The entries in the table are the elastic constant C12 and effective hole mass of 15 crystals that contain tin, computed with PBE in Quantum ESPRESSO.

| crystal | structure | C12 (GPa) | hole mass (mₑ) |
|---|---|---|---|
| PtSn3S8 | R-3m | 20.7 | 1.58 |
| Si4SnC5 | I-4m2 | 23.7 | 0.53 |
| Si5Sn | I-4m2 | 25.4 | 0.18 |
| Ti2SnPbO6 | P4mm | 33.3 | 0.59 |
| Si9Sn | I-4 | 43.5 | 0.21 |
| Si7Sn | I-42m | 50.9 | 0.20 |
| SiSnC2 | P3m1 | 84.9 | 0.45 |
| SnC | zinc blende | 85.5 | 0.15 |
| SiSnC2 | P6_3mc | 85.6 | 0.48 |
| Mg2SiSnN4 | I-4 | 95.2 | 1.09 |
| Si5SnC6 | P3m1 | 95.7 | 0.61 |
| MgSnN2 | I-42d | 97.4 | 0.35 |
| Si5SnC6 | P31m | 98.4 | 0.66 |
| SnO2 | rutile | 141.3 | 1.48 |
| SnC7 | P-43m | 146.1 | 0.37 |

If the crystals are sorted by elastic constant C12, their effective hole mass shows no clear pattern. Of the crystals listed, SnC7 has the highest elastic constant C12, 146.1 GPa, and PtSn3S8 the lowest, 20.7 GPa.